For 15 crystals of space group I-42m, the following table gives the lattice parameter a, density and formation energy as calculated with PET-MAD-S 1.6+D3(BJ) in UPET.

| crystal | a (Å) | density (g/cm³) | formation energy (eV/atom) |
|---|---|---|---|
| K3PS4 | 6.6456 | 1.7 | -1.12 |
| Li3PS4 | 5.4820 | 2.0 | -1.16 |
| Be2GaCuS4 | 5.0534 | 3.6 | -1.02 |
| Zn2GeS4 | 5.4276 | 3.8 | -0.81 |
| Al2GaBN4 | 4.2245 | 4.3 | -1.21 |
| AlCd2AgS4 | 5.7995 | 4.4 | -0.92 |
| Ag3PS4 | 5.6375 | 4.7 | -0.30 |
| GaInAg2S4 | 5.4532 | 4.9 | -0.64 |
| AlCd2AgSe4 | 6.0427 | 5.4 | -0.73 |
| ZnIn2Se4 | 5.7573 | 5.4 | -0.75 |
| Cu2AgPSe4 | 5.7591 | 5.7 | -0.18 |
| Cu2ZnSnSe4 | 5.6523 | 5.7 | -0.46 |
| CdCu2SnSe4 | 5.8240 | 5.8 | -0.43 |
| GaInAu2S4 | 5.4753 | 6.6 | -0.45 |
| AgAu2PSe4 | 5.9500 | 7.3 | 0.03 |

On the whole, crystals with a higher formation energy also have a higher density, though not every pair follows this. Not all crystals follow this pattern. The formation energy is higher for Ag3PS4 (-0.30 eV/atom) than for Cu2ZnSnSe4 (-0.46 eV/atom), whereas the density of Ag3PS4 (4.7 g/cm³) is lower than that of Cu2ZnSnSe4 (5.7 g/cm³).

Taking the 6 crystals that contain selenium on their own, their density averages 5.9 g/cm³. For the remaining crystals the mean is 4.0 g/cm³. No crystal here goes above the density of AgAu2PSe4, which is 7.3 g/cm³, or below that of K3PS4, which is 1.7 g/cm³.